Point defects in crystals that contain oxygen: change in volume per atom and maximum gap near the Fermi level

The change in volume per atom and maximum gap near the Fermi level of 18 point defects in crystals that contain oxygen fill the table below. None of these numbers is measured. The unnamed code computes them all with LDA.

<table>
<tr><th>crystal</th><th>crystal structure</th><th>defect</th><th>change in volume (%)</th><th>max. gap near the Fermi level (eV)</th></tr>
<tr><td>WO3</td><td>P4/ncc</td><td>12.5% In</td><td>7.4</td><td>0.603</td></tr>
<tr><td>Ta3NbO10</td><td>Pm</td><td>10% F</td><td>1.4</td><td>1.999</td></tr>
<tr><td>Li2NbBiO6</td><td>R-3</td><td>25% Sn</td><td>-0.6</td><td>1.663</td></tr>
<tr><td>BaSrTiSnO6</td><td>F-43m</td><td>K-doped, cell of 40 atoms</td><td>-0.5</td><td>3.296</td></tr>
<tr><td>ZrHfSi2O8</td><td>I-4m2</td><td>Ga-doped, cell of 48 atoms</td><td>1.4</td><td>4.760</td></tr>
<tr><td>Ba2ZrTiO6</td><td>P4mm</td><td>Sr-doped, cell of 30 atoms</td><td>-0.8</td><td>2.453</td></tr>
<tr><td>Al2O3</td><td>R-3c</td><td>Er-doped, cell of 40 atoms</td><td>3.6</td><td>3.727</td></tr>
<tr><td>InGaZnO4</td><td>R3m</td><td>Si-doped, cell of 28 atoms</td><td>-0.3</td><td>1.369</td></tr>
<tr><td>ZrHfO4</td><td>P-4m2</td><td>12.5% N</td><td>2.7</td><td>1.764</td></tr>
<tr><td>Li2SiO3</td><td>Cmc2_1</td><td>Zn-doped, cell of 36 atoms</td><td>3.4</td><td>4.306</td></tr>
<tr><td>KCoO2</td><td>P4/nmm</td><td>Mn-doped, cell of 32 atoms</td><td>0.3</td><td>0.234</td></tr>
<tr><td>HfMnO3</td><td>R3c</td><td>Au-doped, cell of 40 atoms</td><td>0.8</td><td>0.990</td></tr>
<tr><td>ScTaO4</td><td>Pc</td><td>12.5% F</td><td>1.8</td><td>2.906</td></tr>
<tr><td>Y2O3</td><td>R-3c</td><td>F-doped, cell of 30 atoms</td><td>0.4</td><td>4.176</td></tr>
<tr><td>Cs2RbTaO8</td><td>I-42m</td><td>N-doped, cell of 24 atoms</td><td>0.8</td><td>1.809</td></tr>
<tr><td>Sr2TaAlO6</td><td>Fm-3m</td><td>16.7% S</td><td>26.9</td><td>3.570</td></tr>
<tr><td>Ti2NbVO8</td><td>Cm</td><td>Pb-doped, cell of 36 atoms</td><td>3.8</td><td>1.135</td></tr>
<tr><td>BaTiO3</td><td>Amm2</td><td>Pb-doped, cell of 40 atoms</td><td>-0.3</td><td>2.102</td></tr>
</table>

The largest change in volume per atom belongs to Sr2TaAlO6 with 16.7% S (26.9 %) and the smallest to Sr-doped Ba2ZrTiO6 (-0.8 %). This set of crystals reveals no clear connection between the maximum gap near the Fermi level and the change in volume per atom. Split the table in two: 4 crystals contain tantalum and average a change in volume per atom of 7.7 %, and the remaining ones average 1.5 %.